We ran PBEsol calculations in VASP for 10 crystals that contain caesium. The table shows the resulting minimum direct gap, shear modulus, refractive index and longitudinal speed of sound.

| crystal | minimum direct gap (eV) | shear modulus (GPa) | long-wavelength refractive index | longitudinal speed of sound (km/s) |
|---|---|---|---|---|
| Cs3BiSbBr9 (P3m1) | 2.093 | 6.2 | 2.1 | 2.09 |
| Cs2PtF6 (Fm-3m) | 2.710 | 7.4 | 1.5 | 2.26 |
| CsRbPtCl6 (F-43m) | 1.885 | 7.2 | 1.8 | 2.32 |
| Cs2SnCl6 (Fm-3m) | 2.613 | 6.2 | 1.7 | 2.32 |
| CsNO3 (R3m) | 3.179 | 4.8 | 1.5 | 2.44 |
| Cs2GeF6 (Fm-3m) | 6.288 | 6.8 | 1.5 | 2.52 |
| Cs3As2Cl9 (P-3m1) | 2.406 | 8.2 | 2.0 | 2.66 |
| Cs2CdPbBr6 (P4/mmm) | 1.852 | 9.9 | 2.1 | 2.79 |
| CsCaBr3 (cubic perovskite) | 4.633 | 11.9 | 1.8 | 3.16 |
| CsZnCl3 (cubic perovskite) | 1.641 | 22.1 | 2.0 | 4.13 |

As a rule, a higher shear modulus comes with a higher longitudinal speed of sound. There may be exceptions. Not all crystals follow it. Cs2PtF6 has a higher shear modulus than CsNO3, 7.4 GPa versus 4.8 GPa. Its longitudinal speed of sound, however, is lower: 2.26 km/s versus 2.44 km/s. Of all crystals in the table, CsZnCl3 has the highest longitudinal speed of sound (4.13 km/s). Cs3BiSbBr9 has the lowest longitudinal speed of sound (2.09 km/s).